Table of distance to the site's neighbours and change in volume per atom for point defects in crystals that contain phosphorus

Calculated distance to the site's neighbours and change in volume per atom are given below for 10 point defects in crystals that contain phosphorus. All values were obtained with rSCAN using VASP 6.6.1.

| crystal | crystal structure | defect | mean distance to neighbours (Å) | change in volume (%) |
|---|---|---|---|---|
| In4Sb3P | P-43m | 25% Zn | 2.60 | -6.205 |
| InP | rock salt | 25% Fe | 2.73 | -3.493 |
| AlGaPN | R3m | 25% Mg | 1.96 | -0.438 |
| GaInSbP | P3m1 | 11.1% Si | 2.50 | -0.305 |
| Mg3P2 | Ia-3 | As-doped, cell of 40 atoms | 2.63 | 0.546 |
| Al4SbAs2P | Pmm2 | Se-doped, cell of 32 atoms | 2.56 | 0.588 |
| ZnSnAsP | Pmm2 | Cd-doped, cell of 32 atoms | 2.57 | 1.526 |
| MoP | WC type | 25% Se, −0.8% biaxial strain in the (0001) plane | 2.50 | 1.856 |
| AlTlAsP | P3m1 | 25% Sn | 2.82 | 2.237 |
| Ga4InAs3P2 | R3m | 16.7% Bi | 2.70 | 3.800 |

The largest distance to the site's neighbours here belongs to AlTlAsP with 25% Sn (2.82 Å), and the smallest to AlGaPN with 25% Mg (1.96 Å). The distance to the site's neighbours shows no obvious dependence on the change in volume per atom across the table.